**Calculated formation energy, mean nearest-neighbour distance and density for crystals of space group P31m that contain sulfur**

This log entry collects the formation energy, mean nearest-neighbour distance and density of 10 crystals of space group P31m that contain sulfur, calculated at the PBEsol level in VASP 6.6.1. Unlike the other columns, the mean atomic mass was not obtained from the calculations. It follows from the formula.

```
crystal        formation energy (eV/atom)  mean nearest-neighbour distance (Å)  density (g/cm³)  mean atomic mass (u)
Hg6Te3SeS2                         −0.127                                2.636            7.832                   144
Cd3Hg3Te2SeS3                      −0.295                                2.592            6.601                   114
CdHg5S6                            −0.245                                2.540            7.120                   109
Cd6Te3Se2S                         −0.451                                2.636            5.655                   104
Cd6Te3SeS2                         −0.451                                2.617            5.556                   100
Zn3Hg3TeSe2S3                      −0.396                                2.425            6.595                    98
Zn6Te3Se2S                         −0.511                                2.440            5.436                    80
Zn6Te3SeS2                         −0.519                                2.420            5.293                    77
Zn6TeS5                            −0.718                                2.344            4.587                    57
Zn6SeS5                            −0.784                                2.329            4.427                    53
```

Each step down the group increases the mean nearest-neighbour distance, as the series Zn6Te3SeS2 2.420 Å, Cd6Te3SeS2 2.617 Å, Hg6Te3SeS2 2.636 Å shows. Crystals with a larger mean nearest-neighbour distance tend to have a higher mean atomic mass as well, though not in every case. Not every pair follows the tendency. The mean nearest-neighbour distance of Cd6Te3Se2S is larger than that of Cd3Hg3Te2SeS3 (2.636 Å versus 2.592 Å), while its mean atomic mass of 104 u is lower than the 114 u of Cd3Hg3Te2SeS3. One more exception: Cd6Te3SeS2 has a larger mean nearest-neighbour distance than CdHg5S6 (2.617 Å against 2.540 Å), and yet its mean atomic mass of 100 u is lower than CdHg5S6's 109 u.